Listed below are the outward shift of the neighbours, maximum gap near the Fermi level and maximum shift of a host atom of 9 aluminium vacancies. The numbers come from calculations with r2SCAN as the method and VASP as the code.

| crystal | crystal structure | defect | mean outward shift of neighbours (Å) | max. gap near the Fermi level (eV) | max. shift of a host atom (Å) |
|---|---|---|---|---|---|
| Al5SbAs3P | Cm | Al vacancy (next to 1 As, 2 P and 1 Sb), cell of 29 atoms | −0.22 | 0.945 | 0.69 |
| Al2Ga3Sb3As2 | R3m | Al vacancy (next to 3 As and 1 Sb), cell of 29 atoms | −0.16 | 0.270 | 0.57 |
| AlGa2SbAs2 | Imm2 | Al vacancy, cell of 29 atoms | −0.29 | 0.396 | 0.51 |
| Al3GaO6 | R3 | Al vacancy (site 1 of 3), cell of 39 atoms | 0.17 | 4.724 | 0.37 |
| Al2In2AsP3 | R3m | Al vacancy (next to 3 As and 1 P), cell of 31 atoms | 0.04 | 0.838 | 0.35 |
| AlGa2Sb3 | P3m1 | Al vacancy, cell of 23 atoms | −0.23 | 0.387 | 0.28 |
| AlGaInAs3 | P3m1 | Al vacancy, cell of 23 atoms | −0.11 | 0.537 | 0.21 |
| AlBN2 | R3m | Al vacancy, cell of 27 atoms | 0.03 | 2.274 | 0.16 |
| Al3SbAs2 | P3m1 | Al vacancy (next to 4 As), cell of 23 atoms | −0.08 | 1.216 | 0.12 |

No crystal here exceeds the Al vacancy in Al3GaO6 in outward shift of the neighbours, which reaches 0.17 Å, and none falls below the Al vacancy in AlGa2SbAs2, which comes to −0.29 Å. Crystals with a larger maximum gap near the Fermi level tend to have a larger outward shift of the neighbours as well. The tendency does not hold for the Al vacancy in Al5SbAs3P compared with the Al vacancy in AlGaInAs3. With 0.945 eV its maximum gap near the Fermi level is larger than the 0.537 eV of the Al vacancy in AlGaInAs3, while its outward shift of the neighbours of −0.22 Å is smaller than −0.11 Å. Another case of this kind involves the Al vacancy in AlGa2SbAs2 and the Al vacancy in Al2Ga3Sb3As2. Although the Al vacancy in AlGa2SbAs2 has the larger maximum gap near the Fermi level of the two, 0.396 eV compared with 0.270 eV, its outward shift of the neighbours of −0.29 Å is smaller than the value of −0.16 Å found for the Al vacancy in Al2Ga3Sb3As2. Splitting the table into the 5 crystals that contain antimony and the rest gives mean outward shift of the neighbours values of −0.20 Å and 0.03 Å.